## Computed mean nearest-neighbour distance, effective electron mass and density of selected crystals that contain yttrium

Table contents: mean nearest-neighbour distance, effective electron mass and density of 7 crystals that contain yttrium, from BLYP calculations performed with SIESTA.

```
crystal      structure  mean nearest-neighbour distance (Å)  electron mass (mₑ)  density (g/cm³)
YScC3N6             Cm                                1.441               0.956            3.052
Y2C3N6            C2/m                                1.456               0.797            3.328
YAl2GaN4            Pm                                1.968               0.257            4.223
YAl2Ga4InN8         Cm                                1.995               0.194            5.076
YTaO4             P2/c                                2.003               1.899            7.088
YAlGa2N4          Cmm2                                2.003               0.215            4.783
YF3          ReO3 type                                2.202               0.564            2.838
```

No correlation between effective electron mass and mean nearest-neighbour distance can be identified from these values.